The following values of the electron affinity and effective hole mass refer to 14 sheets that contain selenium and were obtained from PBE+D3(BJ) calculations performed with VASP.

| crystal | form | electron affinity (eV) | hole mass (mₑ) |
|---|---|---|---|
| Zr3HfSe8 | 2 layers | 5.20 | 0.17 |
| Hf3Se2S4 | single layer | 5.06 | 0.22 |
| Al2TeSe | 2 layers | 3.87 | 0.23 |
| ZrSnSe3S | single layer | 5.19 | 0.29 |
| Sb2TeSe2 | 2 layers | 4.67 | 0.29 |
| Bi2Sb2Te3Se3 | 2 layers | 4.65 | 0.32 |
| Sb2Se3 | 4 layers | 4.22 | 0.35 |
| W2SeS3 | single layer | 3.65 | 0.43 |
| Ta2Se5 | 2 layers | 5.43 | 0.48 |
| Sn2SeS3 | 3 layers | 5.23 | 0.49 |
| Cu2WSe2S2 | single layer | 3.93 | 0.51 |
| WSe2 | 4 layers | 3.80 | 0.79 |
| MoSe2 | 3 layers | 4.04 | 0.94 |
| SnSe2 | 5 layers | 5.31 | 1.11 |

The electron affinity does not appear to follow the effective hole mass in any systematic way for the crystals listed here.